### Crystals of space group P2_13 and their lattice parameter a, maximum zone-centre phonon frequency without LO shift and minimum optical phonon frequency

Set out below are the lattice parameter a, maximum zone-centre phonon frequency without LO shift and minimum optical phonon frequency of 7 crystals of space group P2_13. Every value was calculated with VASP 6.6.1, using r2SCAN.

| crystal | a (Å) | max. phonon at Γ, no LO shift (cm⁻¹) | min. optical phonon at Γ (cm⁻¹) |
|---|---|---|---|
| IrSbTe | 6.45 | 208.2 | 95.13 |
| RhSi | 4.69 | 358.5 | 113.19 |
| OsSi | 4.76 | 481.5 | 123.68 |
| CoGe | 4.58 | 299.1 | 144.22 |
| RuSi | 4.71 | 447.4 | 164.80 |
| CoSi | 4.38 | 445.7 | 207.84 |
| FeSi | 4.41 | 488.9 | 231.93 |

In most cases, the crystal with the higher minimum optical phonon frequency of a given pair is also the one with the higher maximum zone-centre phonon frequency without LO shift. Compare CoSi with OsSi: the minimum optical phonon frequency is higher for CoSi (207.84 cm⁻¹, against 123.68 cm⁻¹), whereas the maximum zone-centre phonon frequency without LO shift is lower (445.7 cm⁻¹, against 481.5 cm⁻¹). Of the crystals in the table, FeSi has the highest maximum zone-centre phonon frequency without LO shift, at 488.9 cm⁻¹, and IrSbTe the lowest, at 208.2 cm⁻¹.